This table covers 16 films that contain aluminium. For each, it gives the band gap and surface energy. We calculated them with PBEsol in Quantum ESPRESSO 7.5.

```
crystal         crystal structure    film  band gap (eV)  surface energy (J/m²)
AlGaSbP(11-20)               P3m1   4.1 Å            1.5                    0.5
Al3Rh(111)             Cu3Au type  17.7 Å            0.0                    0.8
Al3Ag(010)                   R-3m   8.7 Å            0.0                    1.1
AlGaO3(001)                  C2/m  16.7 Å            1.9                    1.3
Al3Cu2(101)                I4/mmm   5.4 Å            0.0                    1.3
Al2Cu(110)           antifluorite  10.1 Å            0.0                    1.4
Y2AlNi2(100)                 Immm   8.3 Å            0.0                    1.5
NaAlO2(11-20)                R-3m   8.6 Å            3.1                    1.5
AlGa5N6(10-10)               P31m   4.8 Å            1.4                    2.0
AlGa2N3(11-20)               P3m1   6.3 Å            1.9                    2.1
AlIr(110)               CsCl type   6.3 Å            0.0                    2.2
Y2ScAlN4(010)                C2/m   8.1 Å            0.6                    2.3
Y3AlN4(11-20)                R-3m   5.0 Å            0.2                    2.4
TaAlRu2(110)               P4/mmm   8.7 Å            0.0                    2.7
TiAlRu2(110)               P4/mmm   6.4 Å            0.0                    2.7
GaAlN2(11-20)                R-3m   4.4 Å            0.0                    2.9
```

We find no clear link between the band gap and the surface energy here.